# Crystals of space group P6_3/mmc that contain oxygen: volume per atom, lattice thermal conductivity at 300 K and density

Calculations with PET-MAD-S 1.6 in UPET 0.3.1 gave the volume per atom, lattice thermal conductivity at 300 K and density of the 6 crystals of space group P6_3/mmc that contain oxygen listed here.

```
crystal  volume per atom (Å³)  lattice thermal conductivity at 300 K (W/(m K))  density (g/cm³)
ScAuO2                  13.86                                            18.40            8.203
ScAgO2                  13.77                                            20.61            5.573
CuScO2                  12.70                                            24.61            4.591
GaAgO2                  11.98                                            20.23            7.264
NaNbO2                  10.95                                            28.88            5.608
GaCuO2                  10.90                                            23.21            6.292
```

- A higher density generally went together with a lower lattice thermal conductivity at 300 K.
- Against this tendency, the lattice thermal conductivity at 300 K of NaNbO2 (28.88 W/(m K)) was higher than that of ScAgO2 (20.61 W/(m K)), even though its density was higher (5.608 g/cm³ against 5.573 g/cm³).
- NaNbO2 had the highest lattice thermal conductivity at 300 K in the table (28.88 W/(m K)), and ScAuO2 had the lowest lattice thermal conductivity at 300 K (18.40 W/(m K)).
- The density of ScAgO2 (5.573 g/cm³) was close to that of NaNbO2 (5.608 g/cm³). Their lattice thermal conductivity at 300 K, however, was clearly different, at 20.61 W/(m K) and 28.88 W/(m K).